Table of formation energy, maximum zone-centre phonon frequency without LO shift and elastic constant C11 for crystals of three elements

For 14 crystals of three elements, the formation energy, maximum zone-centre phonon frequency without LO shift and elastic constant C11 were calculated with SevenNet-l3i5 using SevenNet, and the results are given below.

```json
[
  {"crystal": "TiSiO4", "structure": "I4_1md", "formation energy (eV/atom)": -2.74, "max. phonon at Γ, no LO shift (cm⁻¹)": 841, "C11 (GPa)": 419.0},
  {"crystal": "ScGaO3", "structure": "R32", "formation energy (eV/atom)": -2.63, "max. phonon at Γ, no LO shift (cm⁻¹)": 630, "C11 (GPa)": 310.7},
  {"crystal": "Ti3InN4", "structure": "Pm-3m", "formation energy (eV/atom)": -1.02, "max. phonon at Γ, no LO shift (cm⁻¹)": 600, "C11 (GPa)": 473.0},
  {"crystal": "PdPtSi", "structure": "P-62m", "formation energy (eV/atom)": -0.70, "max. phonon at Γ, no LO shift (cm⁻¹)": 352, "C11 (GPa)": 235.3},
  {"crystal": "In2BiSe4", "structure": "P4/nnc", "formation energy (eV/atom)": -0.48, "max. phonon at Γ, no LO shift (cm⁻¹)": 223, "C11 (GPa)": 29.1},
  {"crystal": "Ta2Al3Co", "structure": "R-3m", "formation energy (eV/atom)": -0.44, "max. phonon at Γ, no LO shift (cm⁻¹)": 592, "C11 (GPa)": 257.4},
  {"crystal": "Ni3RuSi8", "structure": "P4/mmm", "formation energy (eV/atom)": -0.40, "max. phonon at Γ, no LO shift (cm⁻¹)": 384, "C11 (GPa)": 206.7},
  {"crystal": "NiPdGe", "structure": "P6_3/mmc", "formation energy (eV/atom)": -0.38, "max. phonon at Γ, no LO shift (cm⁻¹)": 255, "C11 (GPa)": 248.3},
  {"crystal": "MnCrSe2", "structure": "P4/mmm", "formation energy (eV/atom)": -0.31, "max. phonon at Γ, no LO shift (cm⁻¹)": 175, "C11 (GPa)": 77.0},
  {"crystal": "In3AsP2", "structure": "I-4m2", "formation energy (eV/atom)": -0.23, "max. phonon at Γ, no LO shift (cm⁻¹)": 322, "C11 (GPa)": 96.2},
  {"crystal": "CrAlMo", "structure": "I4mm", "formation energy (eV/atom)": -0.12, "max. phonon at Γ, no LO shift (cm⁻¹)": 319, "C11 (GPa)": 211.8},
  {"crystal": "Fe2Co2Ni", "structure": "R3m", "formation energy (eV/atom)": 0.05, "max. phonon at Γ, no LO shift (cm⁻¹)": 351, "C11 (GPa)": 345.4},
  {"crystal": "Co2NiCu3", "structure": "P4/mmm", "formation energy (eV/atom)": 0.10, "max. phonon at Γ, no LO shift (cm⁻¹)": 323, "C11 (GPa)": 295.2},
  {"crystal": "ZnAlRe2", "structure": "P4/mmm", "formation energy (eV/atom)": 0.13, "max. phonon at Γ, no LO shift (cm⁻¹)": 412, "C11 (GPa)": 288.1}
]
```

The elastic constant C11 ranges from 29.1 GPa for In2BiSe4 to 473.0 GPa for Ti3InN4. Crystals with a higher elastic constant C11 mostly have a higher maximum zone-centre phonon frequency without LO shift as well, though not without exception. The tendency does not hold for Fe2Co2Ni and Ta2Al3Co. With 345.4 GPa against 257.4 GPa, Fe2Co2Ni leads in elastic constant C11, while its maximum zone-centre phonon frequency without LO shift of 351 cm⁻¹ is lower than the 592 cm⁻¹ of Ta2Al3Co. Another counterexample is found in NiPdGe and Ni3RuSi8. With 248.3 GPa, NiPdGe has a higher elastic constant C11 than Ni3RuSi8 with 206.7 GPa, while its maximum zone-centre phonon frequency without LO shift (255 cm⁻¹) is lower than that of Ni3RuSi8 (384 cm⁻¹).